The band gaps shown in the table for 14 crystals that contain hydrogen are not measured but computed, using LDA as implemented in VASP 6.6.1. It should be kept in mind that the geometries come from a prior relaxation with r2SCAN. The mean atomic mass requires no calculation of the crystal at all, since it follows from the formula. Calculations with LDA usually underestimate band gaps, so the values here are likely smaller than measured ones.

| crystal | band gap (eV) | mean atomic mass (u) |
|---|---|---|
| MgH2 (Pa-3) | 2.3 | 8.77 |
| Ba2Fe2H2Se2O (I4/mmm) | 0.0 | 62.48 |
| MgH2 (Pnma) | 1.5 | 8.77 |
| K3SiH7 (P4/mbm) | 2.7 | 13.86 |
| CaH2 (Pnma) | 2.7 | 14.03 |
| FeHO2 (Pmn2_1) | 0.0 | 22.21 |
| MgH2 (Pbcn) | 3.3 | 8.77 |
| Rb3SiH7 (P4/mbm) | 2.5 | 26.50 |
| ScGe3H3S6 (R3m) | 1.1 | 35.25 |
| ZrHfH4 (R-3m) | 0.0 | 45.62 |
| NiH (rock salt) | 0.0 | 29.85 |
| ZrHfH4 (Fd-3m) | 0.0 | 45.62 |
| SrGaSiH (P3m1) | 0.3 | 46.61 |
| MgH2 (rutile) | 3.4 | 8.77 |

Grouping the table in two, the 4 crystals that contain magnesium reach a mean band gap of 2.6 eV, and the other crystals one of 0.9 eV. If we order the crystals by band gap, we see that those with a larger band gap mostly have a lower mean atomic mass, though not in every case. A counterexample is provided by CaH2, whose band gap of 2.7 eV is larger than the 1.5 eV of MgH2 (Pnma), while its mean atomic mass (14.03 u) is nevertheless higher than the 8.77 u of MgH2 (Pnma).